## Calculated formation energy, density and volume per atom of crystals that contain tin

For 12 crystals that contain tin, the table shows formation energy, density and volume per atom. These are results of PBEsol calculations run in VASP. Mean atomic mass is taken from the formula rather than calculated.

| crystal | formation energy (eV/atom) | density (g/cm³) | mean atomic mass (u) | volume per atom (Å³) |
|---|---|---|---|---|
| SnPb4Te3S2 (C2/m) | −0.38 | 7.75 | 139.44 | 29.870 |
| Ca2Sn5Pb (Pmmm) | −0.45 | 6.95 | 110.11 | 26.318 |
| LaAuSn (P6_3mc) | −0.90 | 9.98 | 151.53 | 25.208 |
| In4Au3Sn2 (P3m1) | −0.23 | 9.98 | 143.07 | 23.795 |
| EuZnSn (Immm) | −0.55 | 7.83 | 112.02 | 23.757 |
| ScAgSn (half-Heusler) | −0.49 | 6.80 | 90.51 | 22.100 |
| SiGeSn2S8 (Cmm2) | −0.21 | 3.96 | 49.55 | 20.794 |
| AlInSn4N2 (P-6m2) | 0.24 | 6.94 | 80.58 | 19.272 |
| Si3Sn2Pb2C3 (R3m) | 0.34 | 7.07 | 77.21 | 18.136 |
| MnTl4SnF12 (R-3m) | −2.19 | 6.54 | 67.73 | 17.193 |
| Pd6SnPb (Fm-3m) | −0.42 | 12.45 | 120.55 | 16.080 |
| CdCu2SnO4 (I4mm) | −0.78 | 7.11 | 52.78 | 12.327 |

- The density ranges from 3.96 g/cm³ for SiGeSn2S8 to 12.45 g/cm³ for Pd6SnPb.
- The tendency is for the density to be higher in crystals whose mean atomic mass is higher.
- One exception: ScAgSn has a higher mean atomic mass than CdCu2SnO4, 90.51 u against 52.78 u, but a lower density, 6.80 g/cm³ against 7.11 g/cm³.
- More room per atom makes ScAgSn less dense than CdCu2SnO4: 22.100 Å³, compared with 12.327 Å³. That outweighs the greater mean atomic mass of ScAgSn, since density is mean atomic mass divided by volume per atom.